The values of work function and surface energy in the table come from r2SCAN calculations in GPAW on 7 films with (110) faces that contain oxygen.

| crystal | crystal structure | film | work function (eV) | surface energy (J/m²) |
|---|---|---|---|---|
| RhO2(110) | rutile | 12.7 Å | 6.7 | 1.4 |
| TaO2(110) | I4_1/amd | 4.3 Å | 3.2 | 2.3 |
| NbO(110) | Pm-3m | 9.9 Å | 3.1 | 2.6 |
| ZnO(110) | rock salt | 4.5 Å | 4.9 | 1.9 |
| SbO2(110) | C2/c | 7.9 Å | 6.5 | 1.2 |
| HfO2(110) | P4_2/mnm | 3.5 Å | 6.0 | 2.3 |
| CdO(110) | rock salt | 5.0 Å | 4.9 | 1.6 |

Crystals with a higher surface energy mostly have a smaller work function. HfO2(110) and ZnO(110) run against this tendency: HfO2(110) has the higher surface energy of the two (2.3 J/m² against 1.9 J/m²), yet its work function, 6.0 eV, is larger than that of ZnO(110), 4.9 eV. At 6.7 eV, the work function of RhO2(110) exceeds that of every other crystal here, and at 3.1 eV, the work function of NbO(110) falls below all the rest.